Below are calculated values for 9 crystals of space group R3m. The table gives the minimum direct gap and effective electron mass, computed with PW91 in SIESTA. All structures come from an earlier relaxation with PBEsol. The mean atomic mass is not a result of the calculations. It follows from the formula.

\begin{tabular}{lrrr}
\hline
crystal & minimum direct gap (eV) & electron mass (mₑ) & mean atomic mass (u) \\
\hline
Cd4HgTe5 & 0.4 & 0.039 & 128.82 \\
Pb5Te2Se2S & 0.5 & 0.129 & 148.12 \\
K4ZnAsP & 1.1 & 0.252 & 46.81 \\
SiGe4SnN8 & 1.5 & 0.508 & 39.24 \\
ScZnInO4 & 2.0 & 0.266 & 41.31 \\
CsLiTaNbO6 & 2.7 & 1.028 & 50.97 \\
Si4SnC5 & 2.7 & 0.395 & 29.11 \\
Si4GeC5 & 3.4 & 0.379 & 24.50 \\
ScZnAlO4 & 3.5 & 0.411 & 28.76 \\
\hline
\end{tabular}

As a tendency, the effective electron mass is larger in crystals whose minimum direct gap is larger. An exception to the trend: Si4GeC5 has a larger minimum direct gap than SiGe4SnN8 (3.4 eV against 1.5 eV), but a smaller effective electron mass (0.379 mₑ against 0.508 mₑ). The 3 crystals that contain oxygen have a mean effective electron mass of 0.568 mₑ. The others have a mean of 0.284 mₑ.